# Maximum atomic spin moment, degree of spin polarisation near the Fermi level and density of states near the Fermi level for a set of crystals that contain manganese

For this exercise we took 10 crystals that contain manganese and calculated their maximum atomic spin moment, degree of spin polarisation near the Fermi level and density of states near the Fermi level with revPBE, using GPAW 26.7.0. The results are in the table. The structures used here came from an earlier relaxation with PBEsol. The column with the mean atomic mass was taken from the formulas, not from the calculations.

| crystal | structure | max. spin moment of an atom (μB) | mean atomic mass (u) | degree of spin polarisation (%) | DOS within 0.2 eV of the Fermi level (states/eV per atom) |
|---|---|---|---|---|---|
| MnCoB2 | Pmn2_1 | 1.6 | 34 | 47.61 | 0.50 |
| SrCaMn2O5 | Pmmm | 3.1 | 35 | 40.91 | 0.12 |
| La2MnAlO6 | C2/m | 3.5 | 46 | 100.00 | 0.13 |
| MnFe3N | Pm-3m | 3.4 | 47 | 9.44 | 1.13 |
| MnNi3 | Cu3Au type | 3.0 | 58 | 10.46 | 1.04 |
| Mn3Sn | P6_3/mmc | 1.6 | 71 | 13.13 | 0.88 |
| MnNi2Sn | Heusler | 3.4 | 73 | 27.28 | 0.64 |
| MnCo6Pt | P4/mmm | 2.3 | 75 | 24.55 | 1.48 |
| MnFeNi3Pt3 | Pmm2 | 3.5 | 109 | 24.64 | 0.67 |
| VMnBi2Br2 | Pm | 3.8 | 114 | 16.65 | 0.60 |

The density of states near the Fermi level and the degree of spin polarisation near the Fermi level tended to move in opposite directions. Crystals whose density of states near the Fermi level was higher mostly had a degree of spin polarisation near the Fermi level that was lower. The trend did not hold for every pair. MnCo6Pt had the higher density of states near the Fermi level (1.48 states/eV per atom against 1.04 states/eV per atom), yet its degree of spin polarisation near the Fermi level (24.55 %) was higher than that of MnNi3 (10.46 %). The highest degree of spin polarisation near the Fermi level in the table belonged to La2MnAlO6, with 100.00 %, and the lowest to MnFe3N, with 9.44 %.